## Table of ionisation energy and band gap for films that contain rubidium

For 8 films that contain rubidium, the ionisation energy and band gap were calculated with r2SCAN, using GPAW, and are listed below.

<table>
<tr><th>crystal</th><th>crystal structure</th><th>film</th><th>ionisation energy (eV)</th><th>band gap (eV)</th></tr>
<tr><td>Rb2PtC2(11-20)</td><td>P-3m1</td><td>8.2 Å</td><td>2.33</td><td>0.7</td></tr>
<tr><td>RbKS3(100)</td><td>Cmc2_1</td><td>7.4 Å</td><td>4.70</td><td>2.0</td></tr>
<tr><td>Rb2KCl3(110)</td><td>–</td><td>8 Å, Rb at the surface</td><td>5.59</td><td>5.0</td></tr>
<tr><td>Rb2TeCl6(111)</td><td>Fm-3m</td><td>12.2 Å</td><td>6.30</td><td>2.9</td></tr>
<tr><td>RbCl(001)</td><td>rock salt</td><td>13.4 Å</td><td>6.31</td><td>5.5</td></tr>
<tr><td>RbK2Cl3(010)</td><td>Immm</td><td>6.4 Å</td><td>6.41</td><td>5.6</td></tr>
<tr><td>Rb2SiF6(110)</td><td>Fm-3m</td><td>8.9 Å</td><td>8.50</td><td>7.6</td></tr>
<tr><td>RbAsF6(11-20)</td><td>R-3</td><td>7.6 Å</td><td>9.95</td><td>6.7</td></tr>
</table>

Across the table, the ionisation energy mostly increases with the band gap. Rb2KCl3(110) and Rb2TeCl6(111) depart from this tendency. The band gap of Rb2KCl3(110) is larger (5.0 eV against 2.9 eV), but its ionisation energy is lower (5.59 eV against 6.30 eV).